## Computed entropy at 298 K, transverse speed of sound and elastic constant C44 of crystals of space group P6_3/mmc

We calculated the entropy at 298 K, transverse speed of sound and elastic constant C44 of 8 crystals of space group P6_3/mmc. The method was PET-OMAD-S, and the program was UPET 0.3.1. The results are in the table.

| crystal | entropy at 298 K (J/(K·mol of atoms)) | transverse speed of sound (km/s) | C44 (GPa) |
|---|---|---|---|
| OsB2 | 15.09 | 3.61 | 195 |
| TiBeSi | 16.91 | 4.59 | 123 |
| Hf3Be | 37.56 | 1.72 | 45 |
| LiZn3 | 33.33 | 2.37 | 45 |
| Ge | 33.19 | 2.81 | 37 |
| AlCuO2 | 17.24 | 3.87 | 33 |
| Li3Sb | 27.50 | 2.74 | 14 |
| SrMg2 | 39.90 | 2.26 | 12 |

The transverse speed of sound ranged from 1.72 km/s for Hf3Be to 4.59 km/s for TiBeSi. Entropy at 298 K and transverse speed of sound tended to move in opposite directions. A higher entropy at 298 K usually came with a lower transverse speed of sound. Compare TiBeSi with OsB2. The entropy at 298 K of TiBeSi was 16.91 J/(K·mol of atoms), that of OsB2 was 15.09 J/(K·mol of atoms). The transverse speed of sound came to 4.59 km/s and 3.61 km/s. So the transverse speed of sound of TiBeSi was higher, against the tendency.